Density and lattice parameter a for a set of crystals of space group I-43m

Here are the density and lattice parameter a I calculated for 7 crystals of space group I-43m, using PBEsol as implemented in Quantum ESPRESSO.

```
crystal    density (g/cm³)  a (Å)
Ca4Al6O13              2.6  8.793
Na3SbSe4               4.1  7.412
Na3PSe4                3.6  7.243
VTl3Se4                7.3  7.648
Na3SbO3                3.7  9.506
Na3AsSe4               3.9  7.297
VTl3S4                 6.4  7.430
```

- In this set of crystals, knowing the density tells you little about the lattice parameter a.
- Of all the crystals in the table, Na3SbO3 has the largest lattice parameter a, at 9.506 Å, while Na3PSe4 has the smallest, at 7.243 Å.
- The 4 crystals that contain selenium have a mean lattice parameter a of 7.400 Å, while the others average 8.576 Å.
- Take Na3PSe4 7.243 Å, Na3AsSe4 7.297 Å, Na3SbSe4 7.412 Å, where one element moves down its group and the rest stay the same. The lattice parameter a goes up at every step.